# Computed Grüneisen parameter and Poisson's ratio of selected crystals of space group R-3c

This table gives the Grüneisen parameter and Poisson's ratio of 9 crystals of space group R-3c, as obtained from PET-OMAD-S calculations carried out in UPET 0.3.1.

```
crystal  Grüneisen parameter at 300 K  Poisson's ratio
In2Se3                          1.230             0.38
CdCO3                           1.211             0.34
GaBO3                           1.291             0.27
Al2Se3                          1.338             0.29
In2S3                           1.302             0.36
LuBSe3                          1.586             0.33
LiNO3                           1.676             0.20
InF3                            0.640             0.10
Rh2O3                           1.283             0.32
```

We find no clear connection between the Poisson's ratio and the Grüneisen parameter for these crystals. Among the crystals in the table, In2Se3 has the highest Poisson's ratio (0.38) and InF3 has the lowest Poisson's ratio (0.10).